Calculations with PBEsol in VASP give the band gap and mean nearest-neighbour distance of the 10 crystals of space group Amm2 that contain sulfur shown in the table. Mean atomic masses derive from the formulas, not from the calculations.

```json
[
  {"crystal": "GaCuS2", "mean atomic mass (u)": 49.3, "band gap (eV)": 0.000, "mean nearest-neighbour distance (Å)": 2.26},
  {"crystal": "GaCuTeS", "mean atomic mass (u)": 73.2, "band gap (eV)": 0.000, "mean nearest-neighbour distance (Å)": 2.37},
  {"crystal": "Mg2Zn2SeS3", "mean atomic mass (u)": 44.3, "band gap (eV)": 2.114, "mean nearest-neighbour distance (Å)": 2.38},
  {"crystal": "Zn4TeSe2S", "mean atomic mass (u)": 72.4, "band gap (eV)": 0.566, "mean nearest-neighbour distance (Å)": 2.41},
  {"crystal": "TiSnPb2S6", "mean atomic mass (u)": 77.3, "band gap (eV)": 1.026, "mean nearest-neighbour distance (Å)": 2.41},
  {"crystal": "Mg3CdS4", "mean atomic mass (u)": 39.2, "band gap (eV)": 2.465, "mean nearest-neighbour distance (Å)": 2.44},
  {"crystal": "CdHg3SeS3", "mean atomic mass (u)": 111.2, "band gap (eV)": 0.000, "mean nearest-neighbour distance (Å)": 2.55},
  {"crystal": "Cd3HgTeSeS2", "mean atomic mass (u)": 101.1, "band gap (eV)": 0.000, "mean nearest-neighbour distance (Å)": 2.59},
  {"crystal": "Hg4TeSeS2", "mean atomic mass (u)": 134.1, "band gap (eV)": 0.000, "mean nearest-neighbour distance (Å)": 2.61},
  {"crystal": "Sn5PbSe2S4", "mean atomic mass (u)": 90.6, "band gap (eV)": 0.000, "mean nearest-neighbour distance (Å)": 2.86}
]
```

In most cases the mean atomic mass is higher where the mean nearest-neighbour distance is larger. The tendency does not hold for Mg3CdS4 and GaCuTeS: the mean nearest-neighbour distance of Mg3CdS4 is larger (2.44 Å against 2.37 Å), while its mean atomic mass is lower (39.2 u against 73.2 u). The largest mean nearest-neighbour distance, 2.86 Å, belongs to Sn5PbSe2S4, the smallest, 2.26 Å, to GaCuS2.

With PBEsol, calculated band gaps usually come out smaller than measured ones.